Listed here are 12 crystals of space group P-1 that contain oxygen with their maximum atomic spin moment and formation energy. The values were calculated with PBE+U, using VASP. The column of mean atomic mass is fixed by the formula of each crystal and is not a computed result.

```
crystal     max. spin moment of an atom (μB)  formation energy (eV/atom)  mean atomic mass (u)
ZnFeC2O6                                3.77                       -1.81                    24
CrGeO3                                  3.71                       -2.02                    35
VCd3RhO6                                1.91                       -1.53                    53
VMn3Hg2O8                               4.57                       -1.71                    53
FeCo4O5                                 3.69                       -1.30                    37
Fe2CuSb2O8                              3.71                       -1.59                    42
Li2Mn2CrO7                              3.16                       -2.08                    24
CrCu2P2O8                               3.72                       -2.07                    28
V2Ni3P2O14                              1.73                       -2.01                    27
KMnB3O6                                 4.61                       -2.68                    20
Ca2TiVO6                                0.97                       -3.25                    27
FeMoPbO5                                3.71                       -1.80                    55
```

At one end of the range stands KMnB3O6, with a maximum atomic spin moment of 4.61 μB. At the other stands Ca2TiVO6, with 0.97 μB. No consistent connection between the mean atomic mass and the maximum atomic spin moment can be seen among these crystals. Among the entries, 4 crystals contain vanadium. Their mean maximum atomic spin moment is 2.29 μB, while that of the others is 3.76 μB.